**Calculated volume per atom, transverse speed of sound, formation energy and minimum optical phonon frequency for crystals that contain titanium**

This table lists volume per atom, transverse speed of sound, formation energy and minimum optical phonon frequency for 12 crystals that contain titanium, all calculated with PET-OMat-S in UPET.

| crystal | volume per atom (Å³) | transverse speed of sound (km/s) | formation energy (eV/atom) | min. optical phonon at Γ (cm⁻¹) |
|---|---|---|---|---|
| TiV2C (Cmcm) | 11.6 | 4.204 | −0.40 | 181.4 |
| Ti3VSi8 (Amm2) | 14.0 | 4.706 | −0.49 | 174.8 |
| TiAlCoNi (P4mm) | 12.7 | 3.045 | −0.52 | 157.3 |
| TiVMnNi (P4mm) | 12.7 | 2.855 | −0.27 | 148.4 |
| Ti3NbCo12 (Cmmm) | 11.6 | 3.310 | −0.24 | 133.2 |
| TiCu2W (P4/mmm) | 14.1 | 2.354 | 0.16 | 118.2 |
| Ti2VSiC4 (P3m1) | 12.1 | 4.100 | −0.08 | 108.2 |
| Zr2TiNbN4 (P4/mmm) | 11.3 | 4.266 | −1.55 | 102.1 |
| ZrTi2WC4 (R-3m) | 10.9 | 4.742 | −0.65 | 88.9 |
| TiAlMoC (P-3m1) | 13.7 | 4.521 | −0.49 | 88.7 |
| Ti2Ag2SiGe (Pmn2_1) | 16.5 | 2.771 | −0.27 | 71.1 |
| Ti2TaVSi4 (Pmm2) | 14.8 | 2.543 | −0.38 | 38.8 |

Crystals with a higher transverse speed of sound mostly have a lower formation energy. One exception is Ti2VSiC4 against Ti2TaVSi4: Ti2VSiC4 has the higher transverse speed of sound (4.100 km/s versus 2.543 km/s), but its formation energy is higher, −0.08 eV/atom versus −0.38 eV/atom. There's a further exception with TiAlCoNi and TiV2C. The transverse speed of sound of TiV2C (4.204 km/s) is higher than that of TiAlCoNi (3.045 km/s), and yet the formation energy of TiV2C, −0.40 eV/atom, is higher than that of TiAlCoNi, −0.52 eV/atom. TiV2C and Zr2TiNbN4 show that matching transverse speed of sound doesn't mean matching formation energy: 4.204 km/s and 4.266 km/s for transverse speed of sound, but −0.40 eV/atom and −1.55 eV/atom for formation energy. Of all the crystals listed, ZrTi2WC4 comes out with the highest transverse speed of sound, 4.742 km/s, while TiCu2W has the lowest, 2.354 km/s.